For 11 crystals that contain tungsten we collect here the density of states near the Fermi level and mean nearest-neighbour distance, obtained from calculations with PBE in GPAW. The mean atomic mass is not a result of the calculations. It follows directly from the chemical formula.

| crystal | structure | DOS within 0.2 eV of the Fermi level (states/eV per atom) | mean atomic mass (u) | mean nearest-neighbour distance (Å) |
|---|---|---|---|---|
| Ti2WC3 | I4/mmm | 0.356 | 53 | 2.151 |
| WP | I4_1md | 0.551 | 107 | 2.469 |
| Ni2WMo2 | C2/m | 0.683 | 99 | 2.604 |
| TaW | P2/m | 0.775 | 182 | 2.749 |
| WS3 | ReO3 type | 0.652 | 70 | 2.342 |
| TaWMoP3 | R3 | 0.508 | 92 | 2.483 |
| TaNbWC3 | Imm2 | 0.401 | 82 | 2.210 |
| Sr2CoWS6 | Fm-3m | 0.475 | 61 | 2.532 |
| CuW | R-3m | 0.637 | 124 | 2.707 |
| RuWMo2 | Heusler | 1.304 | 119 | 2.720 |
| TaWMoP3 | Cm | 0.507 | 92 | 2.470 |

As a rule, crystals with a higher density of states near the Fermi level also tend to have a larger mean nearest-neighbour distance, though the tendency is not strict. A counterexample is provided by WS3 and Sr2CoWS6. With a density of states near the Fermi level of 0.652 states/eV per atom, WS3 lies above Sr2CoWS6 at 0.475 states/eV per atom, but its mean nearest-neighbour distance, at 2.342 Å, is smaller than the 2.532 Å found for Sr2CoWS6. Of the crystals in the table, RuWMo2 has the highest density of states near the Fermi level, at 1.304 states/eV per atom, and Ti2WC3 the lowest, at 0.356 states/eV per atom.